## The work function and density of states near the Fermi level of films with (100) faces

The following table gathers 8 films with (100) faces. For each of them, the work function and density of states near the Fermi level were obtained by calculation with rVV10 in VASP. The geometry of each crystal comes from an earlier relaxation with r2SCAN, which is a different method from the one used here.

```
crystal         crystal structure    film  work function (eV)  DOS within 0.2 eV of the Fermi level (states/eV per atom)
RuB2(100)                    Pmmn   5.7 Å                5.22                                                       0.37
ThOs2Si2(100)              I4/mmm   8.4 Å                4.47                                                       0.71
HfSi(100)                    Pnma   6.8 Å                3.25                                                       0.56
NbWSi2Ge2(100)               C2/m  16.3 Å                4.36                                                       0.46
NiPtSi2(100)               Pmn2_1   7.0 Å                5.01                                                       0.43
Ta4W(100)                    I4/m   3.6 Å                4.27                                                       1.29
WGe2(100)                  I4/mmm   8.3 Å                4.87                                                       0.52
TiSi(100)                    Cmmm   9.0 Å                4.05                                                       0.82
```

The density of states near the Fermi level tends to run against the work function. Crystals whose work function is larger mostly show a lower density of states near the Fermi level, though not in every case. Exceptions exist, and Ta4W(100) and HfSi(100) provide one. Although Ta4W(100) has the larger work function of the two, 4.27 eV against 3.25 eV, its density of states near the Fermi level of 1.29 states/eV per atom is higher than that of HfSi(100), 0.56 states/eV per atom. Of all the crystals in the table, Ta4W(100) has the highest density of states near the Fermi level, 1.29 states/eV per atom, and RuB2(100) the lowest, 0.37 states/eV per atom.